This record gives calculated mean nearest-neighbour distance, density and formation energy for 18 crystals of space group P3m1 that contain bismuth. The calculations were run in VASP with PBE.

```
crystal       mean nearest-neighbour distance (Å)  density (g/cm³)  formation energy (eV/atom)
GaBiN2                                       2.08            7.732                      0.3322
Sc2GaBBi4                                    2.69            6.516                      0.2330
GePbBi2                                      3.07            8.224                      0.1824
Cu7Ag2Sn2Bi                                  2.69            9.354                      0.1287
CuAuSnBi                                     2.74           10.626                     -0.0462
AlBiAsP                                      2.53            4.997                     -0.0719
Ga2InBiAs2                                   2.61            5.889                     -0.1080
Al8Bi3Sb3P2                                  2.61            4.591                     -0.1092
In2Au3SnBi3                                  2.93           10.525                     -0.1103
Al3BiSbP                                     2.55            4.414                     -0.1449
Al3BiAs2                                     2.53            4.591                     -0.2416
BaCd2BiSb                                    3.09            6.642                     -0.4850
Tl3BiSbCl9                                   2.76            4.290                     -1.0070
Cs3BiSbI9                                    3.29            4.411                     -1.0666
Cs3BiSbBr9                                   3.06            4.138                     -1.3299
Cs3BiSbCl9                                   2.89            3.408                     -1.4969
Rb2Al2BiSbO7                                 2.01            4.426                     -2.1071
LaSc2BiO6                                    2.21            6.325                     -2.7662
```

The density ranged from 3.408 g/cm³ for Cs3BiSbCl9 to 10.626 g/cm³ for CuAuSnBi. In most cases, the crystals with the higher formation energy also showed the higher density. The trend did not hold for Al3BiSbP compared with LaSc2BiO6. Although Al3BiSbP had the higher formation energy (-0.1449 eV/atom versus -2.7662 eV/atom), its density (4.414 g/cm³) was lower than that of LaSc2BiO6 (6.325 g/cm³). The tendency likewise did not hold for Sc2GaBBi4 and In2Au3SnBi3. The formation energy of Sc2GaBBi4 was higher at 0.2330 eV/atom, compared with -0.1103 eV/atom for In2Au3SnBi3, while its density was lower, at 6.516 g/cm³ compared with 10.525 g/cm³. In the series Cs3BiSbCl9 3.408 g/cm³, Cs3BiSbBr9 4.138 g/cm³, Cs3BiSbI9 4.411 g/cm³, where one element moved down a group, the density rose at each step.

Calculations of this kind did not show whether all of these crystals could be synthesised, and some were known only as hypothetical structures.